Calculated volume per atom and formation energy of crystals that contain aluminium

For 12 crystals that contain aluminium, the table gives the volume per atom and formation energy as calculated with PET-OMAD-S in UPET. Unlike the other columns, the mean atomic mass follows directly from the formula.

```
crystal            volume per atom (Å³)  formation energy (eV/atom)  mean atomic mass (u)
AlIn4P5 (Imm2)                    24.30                     -0.2709                 64.11
Sc3Al2N5 (C2/m)                   10.08                     -1.7211                 25.89
AlPt3 (I4/mcm)                    14.51                     -0.7088                153.06
VAl (WC type)                     14.05                     -0.1230                 38.96
AlAgTe2 (R-3m)                    23.83                     -0.2111                 97.51
AlGa2In3N6 (P3m1)                 13.27                     -0.3719                 49.58
AlTlPN (Pmc2_1)                   18.02                     -0.2024                 69.09
Al4Sb3As (I-42m)                  27.43                     -0.1860                 68.52
AlGa2In2N5 (C222)                 12.72                     -0.4982                 46.61
TaNb2Al7Cu (Cm)                   15.59                     -0.2749                 56.29
AlIn2Sb2P (Cm)                    29.09                     -0.1316                 88.52
AlIn5As2P4 (Cm)                   25.37                     -0.2483                 72.90
```

Of all entries, AlIn2Sb2P has the largest volume per atom and Sc3Al2N5 the smallest volume per atom, with 29.09 Å³ and 10.08 Å³. Crystals with a larger volume per atom tend to have a higher mean atomic mass. Al4Sb3As runs against this tendency: its volume per atom is larger than that of AlPt3 (27.43 Å³ vs. 14.51 Å³), but its mean atomic mass is lower (68.52 u vs. 153.06 u). For the 4 crystals that contain nitrogen, the mean volume per atom is 13.52 Å³, compared with 21.77 Å³ for the rest.